**Reading a table of point defects in crystals that contain zirconium: change in volume per atom, maximum atomic spin moment and maximum gap near the Fermi level**

Consider the following 8 point defects in crystals that contain zirconium. Their change in volume per atom, maximum atomic spin moment and maximum gap near the Fermi level were calculated using VASP at the r2SCAN level, and the results are given in the table.

```
crystal    crystal structure                      defect  change in volume (%)  max. spin moment of an atom (μB)  max. gap near the Fermi level (eV)
ZrO2                P4_2/mnm                     12.5% F                  2.79                               0.4                                3.50
ZrHfO4                 P-4m2                       25% Y                  2.62                               0.1                                4.68
Ba2ZrPbO6               I4/m                     8.33% N                  1.19                               0.6                                0.93
Ba2ZrSnO6             P4/mmm                     8.33% N                  1.05                               0.6                                2.83
Zr3GeO8                I-42m  Sc-doped, cell of 24 atoms                 −0.01                               0.1                                4.46
ZrHf3O8                I-42m   V-doped, cell of 24 atoms                 −0.36                               1.0                                1.79
ZrSe2                 P2_1/c                    12.5% Ta                 −0.95                               0.6                                0.35
ZrCrO3                  Pnma                     8.33% N                 −3.48                               3.6                                0.76
```

The maximum gap near the Fermi level is largest for ZrHfO4 with 25% Y (4.68 eV) and smallest for ZrSe2 with 12.5% Ta (0.35 eV). As a general tendency, where the maximum atomic spin moment is larger, the maximum gap near the Fermi level is smaller. Compare V-doped ZrHf3O8 with ZrSe2 with 12.5% Ta. The maximum atomic spin moment of V-doped ZrHf3O8 is larger (1.0 μB against 0.6 μB), while its maximum gap near the Fermi level is larger (1.79 eV against 0.35 eV).